**Crystals of three elements: maximum atomic spin moments**

For 14 crystals of three elements, the table gives the maximum atomic spin moments as calculated with PBE in GPAW. Mean atomic masses come straight from the formula, not from the calculations.

```
crystal,max. spin moment of an atom (μB),mean atomic mass (u)
TiNbN2 (P-6m2),0.422,42.20
LiCo3C (Pm-3m),0.718,39.15
FeRuSb4 (P2/m),0.981,107.33
Ta2CoMo (Heusler),0.982,129.20
Cr3SnN (Pm-3m),1.397,57.74
GaFe4S8 (F-43m),1.643,42.28
Co2Cu2N (P4/mmm),1.683,51.79
FeCoB (Cm),2.121,41.86
CrPdO2 (R-3m),2.633,47.60
Fe2TeO (P2_1/m),3.099,63.82
MgMnAs2 (R3m),3.181,57.27
MnCrTe2 (P-3m1),3.718,90.53
Mn2BiCl (P-6m2),3.944,88.58
MnNiO2 (P2/m),4.113,36.41
```

No clear connection between mean atomic mass and maximum atomic spin moment appears among the crystals listed. For the maximum atomic spin moment, the extremes are MnNiO2 at 4.113 μB and TiNbN2 at 0.422 μB.